Films that contain selenium: band gap, electron affinity and ionisation energy

For each of 8 films that contain selenium, the table gives band gap, electron affinity and ionisation energy. These are MS2 results obtained with VASP 6.6.1. Geometry relaxation was done separately, with PBEsol.

| crystal | crystal structure | film | band gap (eV) | electron affinity (eV) | ionisation energy (eV) |
|---|---|---|---|---|---|
| Sb4Te5Se(010) | C2/m | 8.5 Å | 0.69 | 4.165 | 4.9 |
| Pb5SeS4(11-20) | R-3m | 4.2 Å | 1.89 | 3.036 | 4.9 |
| GePbSeS(100) | Pmn2_1 | 8.0 Å | 1.07 | 3.710 | 4.8 |
| CdSe(10-10) | – | 11 Å, Se at the surface | 1.45 | 4.370 | 5.8 |
| Sn2SeS(11-20) | R-3m | 8.3 Å | 0.82 | 3.813 | 4.6 |
| TeSe(100) | C2 | 16.7 Å | 0.28 | 4.930 | 5.2 |
| InCuSe2(110) | I-42d | 4.1 Å | 1.47 | 3.878 | 5.4 |
| BaTiSe3(11-20) | P3m1 | 9.0 Å | 0.99 | 3.026 | 4.0 |

As a tendency, ionisation energy is higher in crystals whose electron affinity is larger. The tendency does not hold for Sn2SeS(11-20) and Pb5SeS4(11-20). Although the electron affinity of Sn2SeS(11-20) (3.813 eV) is larger than that of Pb5SeS4(11-20) (3.036 eV), its ionisation energy (4.6 eV) is lower than that of Pb5SeS4(11-20) (4.9 eV). Ionisation energy: maximum 5.8 eV (CdSe(10-10)), minimum 4.0 eV (BaTiSe3(11-20)).